**Computed mean nearest-neighbour distance and surface energy for films with (11-20) faces that contain hafnium**

The table that follows gathers 15 films with (11-20) faces that contain hafnium together with their mean nearest-neighbour distance and surface energy. The values are not measured but calculated, with SevenNet-0 as implemented in SevenNet 0.13.0.

```
crystal	crystal structure	film	mean nearest-neighbour distance (Å)	surface energy (J/m²)
HfMoN2(11-20)	P-6m2	9.0 Å	2.05	0.466
CaHfO2F2(11-20)	R3m	7.4 Å	2.09	0.643
Zr3Hf(11-20)	P-6m2	9.5 Å	2.95	1.587
ZrHf(11-20)	WC type	9.7 Å	2.95	1.621
HfSiC2(11-20)	P3m1	6.7 Å	1.90	2.036
ZrHf2CN(11-20)	R3m	8.1 Å	2.15	2.055
ZrHfNbN3(11-20)	P3m1	4.8 Å	2.14	2.082
HfTaCN(11-20)	R3m	6.3 Å	2.10	2.162
HfTiNbN3(11-20)	P3m1	4.6 Å	2.08	2.173
HfTiN2(11-20)	P-6m2	6.1 Å	2.09	2.231
HfTiC(11-20)	R3m	4.7 Å	2.07	2.326
Hf2TiCN2(11-20)	P3m1	6.3 Å	2.07	2.422
HfWC(11-20)	P3m1	6.2 Å	2.10	2.461
HfTaC2(11-20)	R-3m	7.9 Å	2.18	2.949
HfNbC2(11-20)	R-3m	4.8 Å	2.21	3.104
```

The highest surface energy in the table belongs to HfNbC2(11-20) and the lowest to HfMoN2(11-20). I have looked for a pattern linking surface energy and mean nearest-neighbour distance in these data and found none that is clear. Among the crystals that contain carbon, of which there are 8, the surface energy averages 2.439 J/m², while among the rest it averages 1.543 J/m².